Listed below are 11 crystals that contain manganese together with their bulk modulus and maximum atomic spin moment. Each value comes from a calculation with PBE in the unnamed plane-wave code.

| crystal | structure | bulk modulus (GPa) | max. spin moment of an atom (μB) |
|---|---|---|---|
| Li6MnCl8 | Fm-3m | 27 | 4.3 |
| MgMnTe2 | P-4m2 | 36 | 4.2 |
| K2MgMnF6 | C2/m | 52 | 4.2 |
| MnAl2FeF10 | C2/m | 96 | 4.1 |
| Mn2ZnPd | P4/mmm | 106 | 3.6 |
| MnNi2Sn | Heusler | 141 | 3.5 |
| TiMnO3 | R-3 | 159 | 4.0 |
| Sr2ZrMnO6 | P4/mmm | 159 | 2.4 |
| MnNi3 | Cu3Au type | 175 | 3.2 |
| MnCoNi6 | P4/mmm | 188 | 3.3 |
| MnSi | P2_13 | 207 | 1.0 |

In most cases, a higher bulk modulus goes together with a smaller maximum atomic spin moment. Comparing MnCoNi6 with Sr2ZrMnO6 shows an exception. The bulk modulus of MnCoNi6 is higher (188 GPa against 159 GPa), while its maximum atomic spin moment is larger (3.3 μB against 2.4 μB). The maximum atomic spin moment ranges from 1.0 μB for MnSi to 4.3 μB for Li6MnCl8.